# Surface energy and mean nearest-neighbour distance of films with (100) faces that contain oxygen

Calculations with MACE-MPA-0+D3(BJ) in MACE 0.3.16 give the surface energy and mean nearest-neighbour distance of the 17 films with (100) faces that contain oxygen shown in the table.

```
crystal,crystal structure,film,surface energy (J/m²),mean nearest-neighbour distance (Å)
GeO2(100),P4_12_12,9.9 Å,0.66,1.76
SnSiO4(100),P-42_1m,8.9 Å,1.27,1.81
TiO2(100),I4_1/amd,5.7 Å,0.93,1.87
ZrTiO4(100),Pmn2_1,7.8 Å,0.61,1.87
ScGaO3(100),C2/m,6.3 Å,0.78,1.90
ZrGeO4(100),Cmmm,13.1 Å,1.00,1.92
Ti2O3(100),Pnma,7.9 Å,1.62,1.95
SrCaTi2O6(100),I-42m,10.9 Å,1.27,1.99
Mg2Zn3O5(100),C2/m,3.4 Å,1.25,2.00
ZrHfO4(100),Cmmm,10.3 Å,1.27,2.03
ZrO2(100),P4_2/nmc,9.1 Å,1.64,2.08
KLaTiO4(100),P4/nmm,5.7 Å,1.18,2.10
In2O3(100),Pbcn,4.0 Å,1.37,2.13
Sr2ZrHfO6(100),I4/m,8.6 Å,1.45,2.13
BaSrZr2O6(100),I-42m,8.8 Å,1.35,2.16
CsCuO(100),Cmcm,8.9 Å,0.37,2.22
Sr4Bi2O(100),I4/mmm,12.6 Å,0.81,2.85
```

No clear trend connects the mean nearest-neighbour distance with the surface energy for these crystals.